Films with (110) faces compared by density of states near the Fermi level, work function and maximum atomic spin moment

This memo covers 6 films with (110) faces. Their density of states near the Fermi level, work function and maximum atomic spin moment come from optB88-vdW calculations run in SIESTA and are given in the table that follows. Structural relaxation was done separately, with PBE, ahead of the calculations reported here.

```
crystal       crystal structure    film  DOS within 0.2 eV of the Fermi level (states/eV per atom)  work function (eV)  max. spin moment of an atom (μB)
Al2CoRh(110)             P4/mmm   4.2 Å                                                        1.0                4.63                             0.702
Fe(110)                     bcc  22.0 Å                                                        1.0                4.70                             2.618
Co2RhRu(110)             P4/mmm   7.4 Å                                                        1.7                4.78                             1.505
FeRh(110)             CsCl type   8.5 Å                                                        0.8                4.78                             3.219
MnAl2Cu(110)             P4/mmm   8.0 Å                                                        0.6                4.51                             3.022
MnFeNi2(110)               Pmmm   8.3 Å                                                        0.8                4.48                             3.872
```

Of the crystals listed, MnFeNi2(110) has the largest maximum atomic spin moment (3.872 μB) and Al2CoRh(110) has the smallest maximum atomic spin moment (0.702 μB). The table shows an inverse tendency between maximum atomic spin moment and density of states near the Fermi level. A larger maximum atomic spin moment mostly comes with a lower density of states near the Fermi level. When MnFeNi2(110) and MnAl2Cu(110) are compared, the tendency is reversed: MnFeNi2(110) has the larger maximum atomic spin moment, 3.872 μB against 3.022 μB, yet its density of states near the Fermi level is higher, 0.8 states/eV per atom against 0.6 states/eV per atom.